Band gap and maximum atomic spin moment of crystals of space group R3 that contain oxygen

This table holds calculated band gap and maximum atomic spin moment for 8 crystals of space group R3 that contain oxygen. The calculations used revPBE and were run in GPAW 26.7.0. Before these calculations, all structures had been relaxed with PBEsol. The mean atomic mass is not a calculated result. It follows from the formula.

| crystal | mean atomic mass (u) | band gap (eV) | max. spin moment of an atom (μB) |
|---|---|---|---|
| GaFeAs2O6 | 37.14 | 0.6 | 3.9 |
| TiFe2PbO6 | 46.28 | 0.8 | 3.7 |
| TiAl2BiO6 | 40.68 | 0.0 | 0.8 |
| Fe3SbO6 | 38.53 | 0.0 | 3.5 |
| InFe3O6 | 37.83 | 0.5 | 3.7 |
| AlFe3O6 | 29.05 | 0.4 | 3.7 |
| LaFeSb2O6 | 53.43 | 1.1 | 3.9 |
| TiFe2BiO6 | 46.45 | 0.0 | 3.6 |

In most cases, the crystal with the larger band gap also has the larger maximum atomic spin moment. TiFe2PbO6 and GaFeAs2O6 go against this tendency. TiFe2PbO6 has the larger band gap of the two (0.8 eV against 0.6 eV). Yet its maximum atomic spin moment is smaller: 3.7 μB against 3.9 μB.